## Computed values of mean nearest-neighbour distance and minimum direct gap for films with (11-20) faces

We start with 13 films with (11-20) faces. Their mean nearest-neighbour distance and minimum direct gap were calculated with PBEsol in the unnamed code, and the table shows the results.

```
crystal            crystal structure    film  mean nearest-neighbour distance (Å)  minimum direct gap (eV)
GaIn4Sb5(11-20)                  R3m   9.1 Å                               2.7616                      0.8
KBiS2(11-20)                    R-3m  12.3 Å                               2.7436                      1.8
In5Sb2AsP2(11-20)                R3m   6.5 Å                               2.6216                      0.5
ScTlS2(11-20)               P6_3/mmc   5.6 Å                               2.5791                      1.2
GeSnSeS(11-20)                   R3m   4.0 Å                               2.5137                      1.5
InHgPSe(11-20)                   R3m   8.4 Å                               2.5111                      1.0
GaIn4P5(11-20)                   R3m   8.2 Å                               2.4661                      1.4
ZnHgSeS(11-20)                  P3m1   8.1 Å                               2.3906                      1.3
Ga4SbAsP2(11-20)                 R3m   4.0 Å                               2.3624                      1.7
CaZnO2(11-20)                   R-3m   8.0 Å                               2.1297                      1.4
GaAgBrN(11-20)                   R3m  10.0 Å                               2.0895                      0.7
InAgO2(11-20)                   R-3m   6.6 Å                               2.0574                      0.6
ScZnAlO4(11-20)                  R3m   4.8 Å                               1.8667                      2.9
```

At one end of the range is GaIn4Sb5(11-20), whose mean nearest-neighbour distance is largest in the table at 2.7616 Å, and at the other end is ScZnAlO4(11-20), whose mean nearest-neighbour distance is smallest, at 1.8667 Å. If you compare the mean nearest-neighbour distance with the minimum direct gap crystal by crystal, no clear trend appears.